### Computed defect formation energy, outward shift of the neighbours and maximum shift of a host atom for a set of hafnium vacancies in crystals that contain sulfur

Here we compare 6 hafnium vacancies in crystals that contain sulfur in terms of their defect formation energy, outward shift of the neighbours and maximum shift of a host atom. The values were computed with MACE-MPA-0+D3(BJ), using MACE.

```
crystal,crystal structure,defect,defect formation energy (eV),mean outward shift of neighbours (Å),max. shift of a host atom (Å)
HfSeS,P3m1,"Hf vacancy (next to 6 S), cell of 35 atoms",7.415,0.3,1.1
HfSnSe2S2,P3m1,"Hf vacancy, −3.6% biaxial strain in the (0001) plane, cell of 23 atoms",6.541,0.1,1.0
ZrHf2S6,C2/m,"Hf vacancy, cell of 26 atoms",7.093,0.0,0.9
ZrHf3Se3S5,Cm,"Hf vacancy (next to 4 S and 2 Se), cell of 23 atoms",6.697,0.0,0.9
HfSnS4,P-3m1,"Hf vacancy, cell of 23 atoms",7.329,-0.1,0.8
HfPtS4,C2/m,"Hf vacancy, cell of 35 atoms",5.961,-0.4,0.8
```

For the 3 crystals that contain selenium, the maximum shift of a host atom averages 1.0 Å. The other crystals in the table average 0.8 Å. There is a general tendency for the maximum shift of a host atom to be larger where the outward shift of the neighbours is larger.